For 19 crystals that contain ruthenium we collect here the volume per atom and density, obtained from calculations with PBE in the unnamed plane-wave code. The mean atomic mass is not a result of the calculations. It follows directly from the chemical formula.

| crystal | volume per atom (Å³) | mean atomic mass (u) | density (g/cm³) |
|---|---|---|---|
| PdRu2B4 (P3m1) | 9.95 | 50.26 | 8.4 |
| Al3RuN (P4/mmm) | 12.13 | 39.20 | 5.4 |
| NbRu2N3 (P4/mmm) | 12.95 | 56.18 | 7.2 |
| IrRu2 (CdI2 type) | 14.07 | 131.45 | 15.5 |
| RuSi4 (R-3m) | 14.21 | 42.68 | 5.0 |
| Ru2Mo (P-62m) | 14.43 | 99.36 | 11.4 |
| Pt3RhRuOs11 (P1) | 14.45 | 180.11 | 20.7 |
| TaRu5 (P-62m) | 14.47 | 114.38 | 13.1 |
| PtRu3 (Pm-3n) | 14.63 | 124.57 | 14.1 |
| Ru3Mo2 (R-3m) | 14.85 | 99.02 | 11.1 |
| Al4Ru3 (P4/mmm) | 15.14 | 58.73 | 6.4 |
| RuSn (WC type) | 17.94 | 109.89 | 10.2 |
| In2RuW2 (I4/mmm) | 19.78 | 139.68 | 11.7 |
| Hg2Ru (cubic Laves) | 19.82 | 167.42 | 14.0 |
| IrRu3Ge (P6/mmm) | 20.07 | 113.61 | 9.4 |
| NaRuS3 (cubic perovskite) | 20.69 | 44.05 | 3.5 |
| RuSn3 (Cu3Au type) | 21.90 | 114.30 | 8.7 |
| CsRu (CsCl type) | 24.26 | 116.99 | 8.0 |
| Rb2Ru (cubic Laves) | 34.83 | 90.67 | 4.3 |

The density spans a range from 3.5 g/cm³ for NaRuS3 to 20.7 g/cm³ for Pt3RhRuOs11. Crystals with a higher density mostly show a higher mean atomic mass too, even if a few do not follow this pattern. A counterexample is provided by Ru2Mo and CsRu. With a density of 11.4 g/cm³, Ru2Mo lies above CsRu at 8.0 g/cm³, but its mean atomic mass, at 99.36 u, is lower than the 116.99 u found for CsRu. Although the atoms of CsRu are heavier, it is the less dense of the two. The reason is that they take up more room: 24.26 Å³ per atom, against 14.43 Å³ for Ru2Mo. For PdRu2B4 and Rb2Ru, the density values are 8.4 g/cm³ and 4.3 g/cm³, respectively, so PdRu2B4 has the higher density. Its mean atomic mass of 50.26 u is nevertheless lower than the 90.67 u of Rb2Ru, which again goes against the tendency. Why is Rb2Ru less dense than PdRu2B4 when its atoms are heavier? They take up more room, 34.83 Å³ per atom against 9.95 Å³, and since density is mass over volume, that settles it.